The 17 crystals that contain carbon in the table were treated with PET-OMat-S in UPET, and their density and mean nearest-neighbour distance are given as calculated.

| crystal | structure | density (g/cm³) | mean nearest-neighbour distance (Å) |
|---|---|---|---|
| CdCN2 | R-3m | 4.61 | 1.529 |
| Hf4CN2 | Cmme | 13.17 | 2.243 |
| NbRu4MoC6 | P-6m2 | 9.06 | 2.163 |
| ZrMoCN | P3m1 | 7.91 | 2.203 |
| Ti6VC2N5 | R3m | 5.31 | 2.118 |
| GdC | rock salt | 8.30 | 2.568 |
| Ti2SiC | Pmmn | 4.25 | 2.189 |
| Fe8CN | Fm-3m | 7.38 | 2.035 |
| ZrHfNbCN2 | Pmmn | 9.38 | 2.240 |
| TiSi2C3 | I-4m2 | 3.39 | 1.928 |
| Mn6GaInC2 | R-3m | 7.74 | 2.083 |
| Hf2CrCN2 | I4mm | 11.03 | 2.147 |
| WMoC | P2_12_12 | 12.84 | 2.111 |
| Ta4CN | P312 | 15.15 | 2.174 |
| Si5C3 | Cmm2 | 2.92 | 1.820 |
| Mn3Cd2Ni3C2 | P4mm | 8.20 | 2.095 |
| FeCO3 | R-3c | 3.77 | 1.474 |

Ordered by mean nearest-neighbour distance, the crystals fall roughly into the same order of density. The trend does not hold for ZrMoCN relative to WMoC. The mean nearest-neighbour distance is larger for ZrMoCN (2.203 Å) than for WMoC (2.111 Å), while the density is lower for ZrMoCN (7.91 g/cm³) than for WMoC (12.84 g/cm³).

With a mean nearest-neighbour distance of 2.118 Å, Ti6VC2N5 nearly matches WMoC at 2.111 Å, yet the density differs markedly, 5.31 g/cm³ against 12.84 g/cm³. GdC has the largest mean nearest-neighbour distance in the table, at 2.568 Å, and FeCO3 the smallest, at 1.474 Å.